Elastic constant C11, maximum zone-centre phonon frequency without LO shift and shear modulus of crystals of space group P3m1 that contain phosphorus

Each row is one of 8 crystals of space group P3m1 that contain phosphorus, with its elastic constant C11, maximum zone-centre phonon frequency without LO shift and shear modulus as calculated with PBEsol in the unnamed plane-wave code.

```
crystal      C11 (GPa)  max. phonon at Γ, no LO shift (cm⁻¹)  shear modulus (GPa)
Ga3SbAsP         121.0                                   342                 38.8
Al2Ga4As3P3      142.8                                   436                 45.0
AlGa5As2P4       139.4                                   454                 46.5
In6Sb3As2P        85.1                                   296                 23.5
InB2SbP2         135.6                                   696                 46.6
Al6Sb3As2P       112.6                                   421                 33.6
Al3AsP2          148.5                                   434                 43.6
Ga6Sb3As2P       113.7                                   344                 36.2
```

If we look down the maximum zone-centre phonon frequency without LO shift column, InB2SbP2 has the highest maximum zone-centre phonon frequency without LO shift, 696 cm⁻¹, while In6Sb3As2P has the lowest maximum zone-centre phonon frequency without LO shift, 296 cm⁻¹. As a rough rule in this table, a higher shear modulus goes along with a higher maximum zone-centre phonon frequency without LO shift, with some exceptions. Take Ga3SbAsP and Al6Sb3As2P, though. The shear modulus of Ga3SbAsP is higher, 38.8 GPa to 33.6 GPa, but its maximum zone-centre phonon frequency without LO shift, at 342 cm⁻¹, is lower than the 421 cm⁻¹ of Al6Sb3As2P. Now AlGa5As2P4 and InB2SbP2 are almost equal in shear modulus, 46.5 GPa and 46.6 GPa, yet their maximum zone-centre phonon frequency without LO shift differs clearly, 454 cm⁻¹ against 696 cm⁻¹. Here is a group trend. Moving one element down its column of the periodic table, the maximum zone-centre phonon frequency without LO shift drops each time: Al6Sb3As2P 421 cm⁻¹, Ga6Sb3As2P 344 cm⁻¹, In6Sb3As2P 296 cm⁻¹.